The values in the table below are the effective hole mass and mean nearest-neighbour distance of 10 sheets that contain tungsten, calculated with rev-vdW-DF2 using VASP 6.6.1.

| crystal | form | hole mass (mₑ) | mean nearest-neighbour distance (Å) |
|---|---|---|---|
| W2Te3Se | 2 layers | 0.438 | 2.64 |
| WMoTe3Se | single layer | 0.583 | 2.64 |
| WMoTeSe3 | 2 layers | 1.202 | 2.57 |
| W2TeSe2S | single layer | 0.519 | 2.51 |
| W4Se7S | 2 layers | 1.348 | 2.50 |
| WMoSe3S | single layer | 0.554 | 2.48 |
| W3Se2S4 | single layer | 0.454 | 2.44 |
| WMoSeS3 | single layer | 0.530 | 2.43 |
| WS2 | 3 layers | 0.804 | 2.42 |
| WMo3O12 | single layer | 1.190 | 1.80 |

The mean nearest-neighbour distance and the effective hole mass do not seem to be connected in any obvious way here. Although the mean nearest-neighbour distance of W2TeSe2S (2.51 Å) is close to that of W4Se7S (2.50 Å), the two crystals are quite far apart in effective hole mass, with 0.519 mₑ against 1.348 mₑ.